Basal-plane thermal expansion coefficient at 300 K and shear modulus of crystals of space group P4/mmm

The values of basal-plane thermal expansion coefficient at 300 K and shear modulus below were calculated, not measured. They cover 10 crystals of space group P4/mmm and were obtained with PET-OMAD-S in UPET.

\begin{tabular}{lrr}
\hline
crystal & basal-plane thermal expansion coefficient at 300 K (×10⁻⁶/K) & shear modulus (GPa) \\
\hline
K2PtCl4 & 26.8 & 9 \\
Hg2Pd & 19.8 & 26 \\
Hg2Ir & 8.2 & 50 \\
NbRh & 16.2 & 76 \\
NbMo3 & 5.5 & 81 \\
VPt & 7.2 & 155 \\
Hf3TiN4 & 8.2 & 156 \\
HfNbC2 & 6.8 & 160 \\
HfTa3C4 & 5.5 & 162 \\
Hf2CN & 6.8 & 171 \\
\hline
\end{tabular}

The shear modulus ranges from 9 GPa for K2PtCl4 to 171 GPa for Hf2CN. The basal-plane thermal expansion coefficient at 300 K and the shear modulus tend to move in opposite directions. One exception involves Hf3TiN4 and NbMo3. Of the two, Hf3TiN4 has the larger basal-plane thermal expansion coefficient at 300 K, 8.2 ×10⁻⁶/K to 5.5 ×10⁻⁶/K. Its shear modulus, at 156 GPa, is higher than the 81 GPa of NbMo3. For the 4 crystals that contain hafnium, the mean shear modulus is 162 GPa. For the rest it is 66 GPa.